The volume per atom, density and band gap of crystals of two elements

Below, the volume per atom, density and band gap of 11 crystals of two elements are shown. These values were obtained from r2SCAN+rVV10 calculations in the unnamed code.

| crystal | structure | volume per atom (Å³) | density (g/cm³) | band gap (eV) |
|---|---|---|---|---|
| ZrO2 | P4_2/nmc | 11.2 | 6.09 | 4.6 |
| VSe2 | CdI2 type | 20.5 | 5.63 | 0.0 |
| TiSe2 | CdI2 type | 22.0 | 5.17 | 0.0 |
| Ti2O | CdI2 type | 12.0 | 5.14 | 0.0 |
| SnS | GeS type | 24.6 | 5.10 | 1.0 |
| NbH2 | CdI2 type | 11.3 | 4.63 | 0.0 |
| SnS2 | CdI2 type | 23.1 | 4.39 | 1.8 |
| MgSe | rock salt | 20.3 | 4.22 | 2.5 |
| SrCl2 | R3m | 30.8 | 2.85 | 4.8 |
| ZrCl4 | P2/c | 27.2 | 2.85 | 3.9 |
| KCl | rock salt | 30.3 | 2.04 | 5.8 |

Of all entries, the volume per atom of SrCl2 is largest (30.8 Å³). That of ZrO2 is smallest (11.2 Å³). On the whole, the density is lower in crystals whose volume per atom is larger. The trend is not without exceptions. One exception is VSe2 compared with NbH2: VSe2 has the larger volume per atom of the two (20.5 Å³ against 11.3 Å³), yet its density is higher (5.63 g/cm³ against 4.63 g/cm³). Why is VSe2 denser than NbH2 despite a larger volume per atom? The mean atomic mass is 70 u for VSe2 and 32 u for NbH2. Density equals this mass divided by the volume per atom, so the higher mass of VSe2 explains the result. Of these crystals, 3 contain chlorine. Their mean volume per atom is 29.4 Å³. For the others, it is 18.1 Å³.